Crystals that contain tin: maximum zone-centre phonon frequency without LO shift, elastic constant C13 and transverse speed of sound

For 11 crystals that contain tin we calculated maximum zone-centre phonon frequency without LO shift, elastic constant C13 and transverse speed of sound with SevenNet-l3i5, using SevenNet, and collected the results in the table.

| crystal | structure | max. phonon at Γ, no LO shift (cm⁻¹) | C13 (GPa) | transverse speed of sound (km/s) |
|---|---|---|---|---|
| Si7SnC8 | P3m1 | 898 | 87 | 5.52 |
| BaCaSn2O6 | P4/mmm | 752 | 76 | 3.66 |
| HfZn2SnO6 | R3 | 698 | 108 | 3.08 |
| TiSnC2 | R-3m | 646 | 124 | 4.25 |
| CdSnO3 | R32 | 599 | 92 | 2.49 |
| TaGeSnC | P3m1 | 582 | 78 | 1.56 |
| Sn9C | I-4 | 356 | 40 | 1.27 |
| ZnCdNiSn | P3m1 | 244 | 42 | 1.43 |
| InNi3Sn2 | P6/mmm | 229 | 76 | 2.05 |
| Mg2GeSnSe6 | R3 | 215 | 36 | 1.73 |
| In2SnTe | I-42d | 181 | 27 | 1.07 |

The highest maximum zone-centre phonon frequency without LO shift in the table belongs to Si7SnC8, at 898 cm⁻¹. At the other end is In2SnTe, with 181 cm⁻¹. In most pairs, the crystal with the higher maximum zone-centre phonon frequency without LO shift also has the higher transverse speed of sound. The tendency does not hold for Sn9C and Mg2GeSnSe6. The maximum zone-centre phonon frequency without LO shift of Sn9C is higher, at 356 cm⁻¹ against 215 cm⁻¹, but its transverse speed of sound is lower: 1.27 km/s against 1.73 km/s. The 3 crystals that contain oxygen have a mean maximum zone-centre phonon frequency without LO shift of 683 cm⁻¹. The others average 419 cm⁻¹.

Keep in mind that these calculations say nothing about whether every crystal here can actually be made. Some exist only on paper.